### Films that contain gold: computed maximum atomic spin moment and density of states near the Fermi level

This table lists the maximum atomic spin moment and density of states near the Fermi level of 8 films that contain gold. All values were calculated with r2SCAN in VASP. The crystal structures were relaxed beforehand with a different method, PBEsol.

| crystal | crystal structure | film | max. spin moment of an atom (μB) | DOS within 0.2 eV of the Fermi level (states/eV per atom) |
|---|---|---|---|---|
| NdAu2Si2(100) | I4/mmm | 4.3 Å | 3.0 | 0.797 |
| TiAu(110) | – | 7 Å, Au at the surface | 1.0 | 0.836 |
| Gd10Y5Au3Te12(001) | – | 9 Å, Gd at the surface | 6.9 | 0.494 |
| MnAu4(110) | I4/m | 13.7 Å | 4.2 | 0.314 |
| TiAu2(001) | I4/mmm | 4.2 Å | 1.2 | 0.784 |
| Ni3Au2(0001) | – | 10 Å, Au at the surface | 0.8 | 0.927 |
| Ti3Au2Pt(110) | – | 7 Å, Pt at the surface | 0.7 | 0.918 |
| Ni2Au3(111) | – | 12 Å, Ni at the surface | 0.9 | 0.494 |

The largest maximum atomic spin moment belongs to Gd10Y5Au3Te12(001) (6.9 μB). The smallest maximum atomic spin moment belongs to Ti3Au2Pt(110) (0.7 μB). Crystals with a larger maximum atomic spin moment tend to have a lower density of states near the Fermi level. The tendency does not always hold. For NdAu2Si2(100) the maximum atomic spin moment is 3.0 μB, for Ni2Au3(111) it is 0.9 μB. The density of states near the Fermi level of NdAu2Si2(100) is 0.797 states/eV per atom, which is higher than the 0.494 states/eV per atom of Ni2Au3(111). Among the crystals that contain titanium, 3 in all, the mean maximum atomic spin moment is 1.0 μB. Among the others it is 3.2 μB.